The table that follows reports the volume per atom, lattice parameter c and isotopically pure lattice thermal conductivity at 300 K of 7 crystals of space group P-31m that contain oxygen, each calculated with PBEsol in VASP 6.6.1.

| crystal | volume per atom (Å³) | c (Å) | lattice thermal conductivity at 300 K, single isotopes (W/(m K)) |
|---|---|---|---|
| SrBi2O6 | 16.018 | 5.35 | 5 |
| BaSb2O6 | 15.748 | 5.75 | 8 |
| SrSb2O6 | 14.562 | 5.38 | 9 |
| CdSb2O6 | 12.917 | 4.82 | 8 |
| PbAs2O6 | 12.784 | 5.48 | 7 |
| CaAs2O6 | 11.609 | 5.09 | 15 |
| CdP2O6 | 9.762 | 4.91 | 18 |

Among these crystals, CdP2O6 has the highest isotopically pure lattice thermal conductivity at 300 K at 18 W/(m K), while SrBi2O6 has the lowest at 5 W/(m K). There is a broad tendency for the volume per atom to be smaller in crystals whose isotopically pure lattice thermal conductivity at 300 K is higher. Compare SrSb2O6 with PbAs2O6. The isotopically pure lattice thermal conductivity at 300 K is higher for SrSb2O6 (9 W/(m K) against 7 W/(m K)), but the volume per atom of SrSb2O6 is larger (14.562 Å³ against 12.784 Å³).